## Calculated volume per atom and density of crystals that contain hafnium

For 19 crystals that contain hafnium, volume per atom and density were calculated with VASP 6.6.1 at the PBE level, and the results are collected below. Unlike the other columns, the mean atomic mass comes from the formula and not from the calculations.

| crystal | volume per atom (Å³) | mean atomic mass (u) | density (g/cm³) |
|---|---|---|---|
| La3Hf (Fm-3m) | 32.11 | 149 | 7.7 |
| HfSnO4 (P2/m) | 12.66 | 60 | 7.9 |
| HfTeSe5 (R32) | 29.50 | 100 | 5.6 |
| HfVO4 (F-43m) | 10.30 | 49 | 7.9 |
| HfOs3 (Cu3Au type) | 15.69 | 187 | 19.8 |
| HfSi3 (Fm-3m) | 16.79 | 66 | 6.5 |
| HfTa4F (P6/mmm) | 18.47 | 154 | 13.8 |
| LuHfO2 (I4/mcm) | 15.15 | 96 | 10.6 |
| HfSiO4 (P2/c) | 9.75 | 45 | 7.7 |
| Mg2HfO4 (I4/mmm) | 13.01 | 42 | 5.3 |
| Hf2SnSe6 (P-31m) | 30.30 | 106 | 5.8 |
| Nd2Hf2F (P4/mmm) | 27.45 | 133 | 8.0 |
| ZrHf2C3 (P-6m2) | 15.57 | 81 | 8.6 |
| HfOF2 (P4/mmm) | 12.32 | 58 | 7.8 |
| HfSi2B2 (P-1) | 12.61 | 51 | 6.8 |
| Hf3WO9 (P1) | 13.73 | 66 | 8.0 |
| HfO2 (I4_1/amd) | 14.13 | 70 | 8.2 |
| Hf2Ti (cubic Laves) | 21.84 | 135 | 10.3 |
| HfNb3F (P-6m2) | 19.38 | 95 | 8.2 |

Ranked by volume per atom, La3Hf stands at the top with 32.11 Å³ and HfSiO4 at the bottom with 9.75 Å³. Looking across the table, volume per atom and mean atomic mass tend to rise together, although the trend is not strict. Against this trend, HfTeSe5 has a larger volume per atom than HfOs3 (29.50 Å³ and 15.69 Å³), but its mean atomic mass of 100 u is lower than the 187 u of HfOs3.